Crystals that contain nitrogen: band gaps

For 8 crystals that contain nitrogen, the band gaps shown below come from calculations with AM05, run in ABINIT. The atoms sit where a prior relaxation with r2SCAN placed them. No calculation was needed for the mean atomic mass, which the formula determines.

```
crystal	structure	band gap (eV)	mean atomic mass (u)
MgHfN2	R-3m	1.1	57.7
YSc2InN4	Pmmm	0.7	43.7
InAlN2	Pmc2_1	1.4	42.5
MgZrN2	R-3m	1.0	35.9
VN	rock salt	0.0	32.5
Al3InN4	Cm	2.3	31.5
MgTiN2	R-3m	0.3	25.0
AlBN2	Pmc2_1	4.1	16.5
```

Looking at band gap alone, AlBN2 leads with 4.1 eV, and VN trails with 0.0 eV. Whatever connection there may be between mean atomic mass and band gap, it does not show up in these numbers. Among the 3 crystals that contain aluminium, the mean band gap is 2.6 eV. For all the others it is 0.6 eV.